Calculated minimum direct gaps of crystals that contain palladium

Table entries give the minimum direct gaps for 9 crystals that contain palladium. These values come from HSE06@PBE calculations carried out in GPAW. Before these calculations, all structures were relaxed with PBE. The mean atomic mass is determined by the formula and does not depend on the calculations.

<table>
<tr><th>crystal</th><th>minimum direct gap (eV)</th><th>mean atomic mass (u)</th></tr>
<tr><td>CsKPdBr4 (Pmmm)</td><td>2.7</td><td>85</td></tr>
<tr><td>Rb2PdCl4 (P4/mmm)</td><td>3.2</td><td>60</td></tr>
<tr><td>Rb2PdCl6 (Fm-3m)</td><td>2.5</td><td>54</td></tr>
<tr><td>PdPtF8 (C2)</td><td>2.4</td><td>45</td></tr>
<tr><td>Ag2PdP2O7 (C2/c)</td><td>3.2</td><td>41</td></tr>
<tr><td>MgPdO2 (Pmna)</td><td>2.9</td><td>41</td></tr>
<tr><td>Ca4PdO6 (R-3c)</td><td>3.5</td><td>33</td></tr>
<tr><td>KNaPdH4 (I-4m2)</td><td>3.5</td><td>25</td></tr>
<tr><td>Li2PdH4 (I4/mmm)</td><td>3.3</td><td>18</td></tr>
</table>

In general, the minimum direct gap falls as the mean atomic mass rises, though not in every case. The tendency does not hold for CsKPdBr4 and PdPtF8: CsKPdBr4 has the higher mean atomic mass, 85 u against 45 u, but a larger minimum direct gap, 2.7 eV against 2.4 eV.